For 11 crystals of space group Pm, the table gives the density and mean nearest-neighbour distance. These are calculated values, obtained with PBEsol in the unnamed code.

| crystal | density (g/cm³) | mean nearest-neighbour distance (Å) |
|---|---|---|
| MgZn3O4 | 5.0 | 1.9679 |
| Bi4IBr3O4 | 7.8 | 2.4859 |
| Ni4Pt4Ge3Sn5 | 11.1 | 2.5283 |
| Co4Ni4Si5Ge3 | 7.1 | 2.2776 |
| Co2PdIrSi4 | 8.5 | 2.3085 |
| Zr2Hf4TiIrSi8 | 8.7 | 2.5404 |
| Zr2HfGeO8 | 4.0 | 1.9070 |
| Cd4SeS3 | 5.1 | 2.5349 |
| Ga7BN8 | 6.0 | 1.8255 |
| Sc3B5P8 | 3.2 | 2.0472 |
| Al4Ga2In2As5N3 | 5.0 | 2.1306 |

The mean nearest-neighbour distance spans a range from 1.8255 Å for Ga7BN8 up to 2.5404 Å for Zr2Hf4TiIrSi8, which mark the smallest and largest values in the set. The mean nearest-neighbour distance mostly follows the density. Crystals whose density is higher generally show a larger mean nearest-neighbour distance. Compare Co2PdIrSi4 with Cd4SeS3. The density is 8.5 g/cm³ for Co2PdIrSi4 and 5.1 g/cm³ for Cd4SeS3, so Co2PdIrSi4 has the higher density. Even so, its mean nearest-neighbour distance is smaller: 2.3085 Å against 2.5349 Å.